**Results for crystals that contain sulfur: band gap and effective electron mass**

The table lists the band gap and effective electron mass of 16 crystals that contain sulfur, calculated with PBE+D3 in CP2K 2026.2. The geometries used here were relaxed with PBEsol in an earlier step. Of the quantities shown, the mean atomic mass is the one set by the formula alone.

```
crystal	mean atomic mass (u)	band gap (eV)	electron mass (mₑ)
RbLiS2 (P3m1)	39.1	1.393	0.69
Zn2Cd4Se3S3 (P3m1)	76.1	0.746	0.10
Zn4Cd8Te4Se3S5 (P1)	86.2	0.728	0.10
Sn2SeS3 (Ima2)	68.8	0.739	0.37
Zn4Cd8Te4Se5S3 (P1)	90.1	0.720	0.09
Cd5SeS4 (R3m)	76.9	0.765	0.11
Cd4HgS5 (P6_3mc)	81.1	0.674	0.09
AlGaIn2S6 (P-6m2)	51.9	0.379	0.10
AlGaS3 (Cm)	38.6	1.304	0.57
Ag5PS4Cl2 (Amm2)	64.1	1.400	0.23
AlGaIn2S6 (R3)	51.9	0.936	0.11
KLiS2 (P3m1)	27.5	1.378	0.61
Si2SeS3 (C2)	38.6	2.712	0.50
Mg3Zn5Se4S4 (Pm)	52.7	1.875	0.16
MgZn4CdS6 (C2)	49.2	2.095	0.18
Zn4Cd8Te4SeS7 (P1)	82.3	0.772	0.11
```

Si2SeS3 has the largest band gap, 2.712 eV, while AlGaIn2S6 (P-6m2) has the smallest, 0.379 eV. Crystals with a larger effective electron mass mostly have a larger band gap as well. The tendency fails for Sn2SeS3 and AlGaIn2S6 (R3). Although Sn2SeS3 has the larger effective electron mass, 0.37 mₑ against 0.11 mₑ, its band gap of 0.739 eV is smaller than the 0.936 eV of AlGaIn2S6 (R3).

Whether every one of these crystals can be made is not settled by such calculations. Some are known only on paper.